### Density, shear modulus, elastic constant C44 and elastic constant C11 of crystals that contain gold, calculated values

For 8 crystals that contain gold, the density, shear modulus, elastic constant C44 and elastic constant C11 given below were calculated at the MACE-MPA-0 level using MACE 0.3.16.

| crystal | structure | density (g/cm³) | shear modulus (GPa) | C44 (GPa) | C11 (GPa) |
|---|---|---|---|---|---|
| Ni3Au | Cu3Au type | 12.219 | 75.77 | 106.3 | 234.21 |
| Ti3Au | Cu3Au type | 8.403 | 19.75 | 46.2 | 142.82 |
| NiAuSn2 | P-31m | 9.889 | 28.98 | 31.8 | 117.42 |
| Zn3Au | P-6m2 | 10.291 | 22.12 | 30.1 | 90.29 |
| ErAlAu | half-Heusler | 9.095 | 19.14 | 18.8 | 94.38 |
| Ni2AuSb | Heusler | 11.980 | 8.58 | 14.8 | 142.39 |
| La2AgAu4Pb | R-3m | 11.883 | 11.78 | 8.4 | 86.65 |
| CdAu2Pt2Ge | P-6m2 | 15.275 | 10.63 | 4.1 | 160.00 |

In general, the elastic constant C44 is higher where the shear modulus is higher, although the trend is not strict. NiAuSn2 and Ti3Au run against this tendency. The shear modulus of NiAuSn2 is higher (28.98 GPa against 19.75 GPa), yet its elastic constant C44 is lower (31.8 GPa against 46.2 GPa).